## Films that contain zinc: calculated electron affinity, ionisation energy and band gap

In the table, calculated values of the electron affinity, ionisation energy and band gap are given for 14 films that contain zinc. The calculations were performed with CP2K 2026.2 at the PBE level. The crystal structures had been relaxed beforehand with PBEsol.

| crystal | crystal structure | film | electron affinity (eV) | ionisation energy (eV) | band gap (eV) |
|---|---|---|---|---|---|
| Mg5ZnO6(100) | C2/m | 6.3 Å | 2.086 | 5.23 | 3.14 |
| SrZnCdAs2(11-20) | P3m1 | 4.3 Å | 3.220 | 4.34 | 1.12 |
| Mg4ZnO5(110) | C2/m | 11.3 Å | 3.257 | 4.97 | 1.72 |
| Zn4CdSe5(11-20) | R3m | 4.0 Å | 3.257 | 5.70 | 2.44 |
| MgZnSe2(11-20) | P3m1 | 6.1 Å | 3.477 | 5.99 | 2.51 |
| Zn5Te3Se2(11-20) | R3m | 8.4 Å | 3.493 | 5.28 | 1.79 |
| ZnCdSeS(11-20) | P3m1 | 4.0 Å | 3.509 | 6.09 | 2.58 |
| ZnSe(11-20) | wurtzite | 6.0 Å | 3.535 | 5.90 | 2.36 |
| MgZn2Te2Se(010) | Imm2 | 6.4 Å | 3.697 | 5.20 | 1.50 |
| ZnCdHgS3(11-20) | P3m1 | 4.0 Å | 3.941 | 5.93 | 1.99 |
| ZnGeN2(100) | Pna2_1 | 8.2 Å | 4.351 | 5.55 | 1.20 |
| InGaZnO4(11-20) | R3m | 6.6 Å | 4.744 | 6.38 | 1.63 |
| Zn2GeO4(110) | I-42d | 5.0 Å | 5.398 | 7.88 | 2.48 |
| Zn2Sn2SO5(001) | – | 12 Å, S at the surface | 5.822 | 6.18 | 0.36 |

The highest ionisation energy in the table is found for Zn2GeO4(110) (7.88 eV), and the lowest for SrZnCdAs2(11-20) (4.34 eV). The electron affinity and the ionisation energy are found to rise together in most cases. MgZn2Te2Se(010) goes against this: its electron affinity is larger than that of Zn4CdSe5(11-20) (3.697 eV against 3.257 eV), yet its ionisation energy is lower (5.20 eV against 5.70 eV). A further exception is observed for ZnGeN2(100) and MgZnSe2(11-20): the electron affinity of ZnGeN2(100) is larger (4.351 eV against 3.477 eV), but its ionisation energy is lower than that of MgZnSe2(11-20) (5.55 eV against 5.99 eV).